This entry collects the band gap and volume per atom of 7 crystals that contain yttrium. The values are results of PBE calculations performed with VASP.

\begin{tabular}{lrr}
\hline
crystal & band gap (eV) & volume per atom (Å³) \\
\hline
Y4Sb2Te3 (P-43m) & 0.00 & 41.05 \\
YAlSe3 (R3c) & 1.48 & 24.72 \\
YAuSn (P6\_3mc) & 0.00 & 23.89 \\
LaYNi2S6 (P4/mmm) & 0.00 & 18.39 \\
YAlO3 (Cc) & 3.77 & 15.09 \\
LaY2ScO6 (Cm) & 3.33 & 14.21 \\
La2YGaO6 (R-3) & 4.29 & 13.90 \\
\hline
\end{tabular}

A tendency is apparent: the band gap is mostly smaller in those crystals where the volume per atom is larger. An exception is found in YAlSe3 and LaYNi2S6. The volume per atom of YAlSe3 is larger (24.72 Å³ against 18.39 Å³), but its band gap, at 1.48 eV, is larger than that of LaYNi2S6, at 0.00 eV. The values of volume per atom lie between 13.90 Å³, found for La2YGaO6, and 41.05 Å³, found for Y4Sb2Te3. Averaged over the 3 crystals that contain oxygen, the volume per atom amounts to 14.40 Å³. For the others, the average is 27.01 Å³.